## Films with (010) faces: band gap and ionisation energy

This table covers 11 films with (010) faces. It shows band gap and ionisation energy. Each value is an LDA result from CP2K 2026.2. Before these calculations, the crystal structures had been relaxed with another method, r2SCAN.

| crystal | crystal structure | film | band gap (eV) | ionisation energy (eV) |
|---|---|---|---|---|
| TlAgSe(010) | Pnma | 4.6 Å | 0.82 | 4.2 |
| MgCd3O4(010) | Amm2 | 8.6 Å | 0.72 | 5.7 |
| Cd3Te2Se(010) | Imm2 | 6.7 Å | 1.46 | 5.6 |
| ZnAsS(010) | Pnma | 3.7 Å | 0.93 | 5.2 |
| In3BiS6(010) | P2_1/m | 7.7 Å | 1.14 | 6.2 |
| AlGa3P2N2(010) | Cm | 5.3 Å | 0.84 | 5.6 |
| Ga3AlN4(010) | Cm | 6.3 Å | 2.02 | 6.2 |
| KCSN(010) | Pbcm | 9.9 Å | 4.05 | 6.0 |
| Sc4InN5(010) | Immm | 9.0 Å | 0.66 | 4.3 |
| CdBiS2Br(010) | C2/m | 4.0 Å | 2.19 | 6.4 |
| In3SbAsP(010) | Cm | 4.4 Å | 1.43 | 5.2 |

Of all the crystals here, KCSN(010) has the largest band gap. Its value is 4.05 eV. The smallest band gap is that of Sc4InN5(010), 0.66 eV. Crystals with a larger band gap mostly have a higher ionisation energy as well. The trend is not strict.

In3SbAsP(010) goes against this. Its band gap is larger than that of MgCd3O4(010), 1.43 eV against 0.72 eV. Yet its ionisation energy is lower: 5.2 eV against 5.7 eV. Split the table in two. The 4 crystals that contain sulfur average 2.08 eV in band gap, the others 1.14 eV.